## Change in volume per atom, maximum gap near the Fermi level and distance to the site's neighbours of indium-doped crystals that contain tellurium

Calculations with rVV10 in the unnamed code provide the change in volume per atom, maximum gap near the Fermi level and distance to the site's neighbours of the 6 indium-doped crystals that contain tellurium compiled below.

```
crystal      crystal structure                      defect  change in volume (%)  max. gap near the Fermi level (eV)  mean distance to neighbours (Å)
Ge2Sb2Te5                P-3m1  In-doped, cell of 36 atoms                   0.5                                 0.2                            3.134
GeBi2Sb2Te7               P3m1  In-doped, cell of 36 atoms                  −0.2                                 0.3                            3.120
GeBi2Te4                  R-3m  In-doped, cell of 28 atoms                  −1.1                                 0.4                            3.123
Sc2Ge2Te5                P-3m1  In-doped, cell of 36 atoms                   0.7                                 0.4                            3.127
ScGe2SbTe5                P3m1  In-doped, cell of 36 atoms                   0.8                                 0.4                            3.140
BiSbTe3                    R3m  In-doped, cell of 35 atoms                  −0.9                                 0.4                            3.115
```

With 3.140 Å, In-doped ScGe2SbTe5 shows the largest distance to the site's neighbours of the crystals listed, whereas In-doped BiSbTe3 shows the smallest distance to the site's neighbours, 3.115 Å. Crystals with a larger change in volume per atom tend to have a larger distance to the site's neighbours.

Comparing In-doped GeBi2Sb2Te7 with In-doped GeBi2Te4 gives a counterexample. The change in volume per atom of In-doped GeBi2Sb2Te7 (−0.2 %) exceeds that of In-doped GeBi2Te4 (−1.1 %), while the distance to the site's neighbours of In-doped GeBi2Sb2Te7 (3.120 Å) is smaller than that of In-doped GeBi2Te4 (3.123 Å). Separating the 3 crystals that contain bismuth from the others gives mean distance to the site's neighbours values of 3.119 Å and 3.134 Å, respectively.